### Minimum direct gaps for crystals that contain tin

We calculated the minimum direct gaps of 6 crystals that contain tin with AM05, using SIESTA, and the results are listed below. All structures used here were first relaxed with PBE+D3(BJ). We list the mean atomic mass for reference. It is obtained from the formula alone.

```
crystal	minimum direct gap (eV)	mean atomic mass (u)
MgSn5O6 (P4mm)	1.5	59.5
ZnSn5O6 (P4mm)	1.3	62.9
ZnCdSn2O4 (P4mm)	1.3	59.9
TiSn2Se2S4 (P-3m1)	0.4	63.5
CaZnSn2O4 (P4mm)	1.8	50.9
MgZnSn2O4 (P4mm)	1.5	48.9
```

If you compare pairs of crystals, the one with the larger minimum direct gap mostly has the lower mean atomic mass. Not every pair follows this. For CaZnSn2O4 the minimum direct gap is 1.8 eV and the mean atomic mass is 50.9 u. For MgZnSn2O4 they are 1.5 eV and 48.9 u. So the larger minimum direct gap here comes with the higher mean atomic mass. The minimum direct gap ranges from 0.4 eV for TiSn2Se2S4 up to 1.8 eV for CaZnSn2O4.